The 7 crystals that contain zinc in this table are compared by net spin moment per atom and volume per atom. The calculations used PBE and were run in the unnamed plane-wave code. The mean atomic mass is not a calculated result. It follows directly from the chemical formula.

| crystal | mean atomic mass (u) | net moment per atom (μB) | volume per atom (Å³) |
|---|---|---|---|
| MnZnO2 (P1) | 38 | 0.0 | 12.7 |
| SrVZnO4 (I4mm) | 38 | 0.1 | 12.6 |
| Mg2ZnCuO4 (R3m) | 30 | 0.1 | 9.8 |
| ZnCuF4 (I4/mcm) | 34 | 0.2 | 11.2 |
| Zn5FeO6 (Cm) | 40 | 0.4 | 12.4 |
| MnZn4Se5 (R3m) | 71 | 0.5 | 24.0 |
| MnZnSe2 (R3m) | 70 | 1.2 | 24.7 |

In most of the table, where the mean atomic mass is higher, the net spin moment per atom is larger as well. The tendency does not hold for MnZnO2 and Mg2ZnCuO4. The mean atomic mass of MnZnO2, 38 u, is higher than that of Mg2ZnCuO4, 30 u, but its net spin moment per atom, 0.0 μB, is smaller than the 0.1 μB of Mg2ZnCuO4.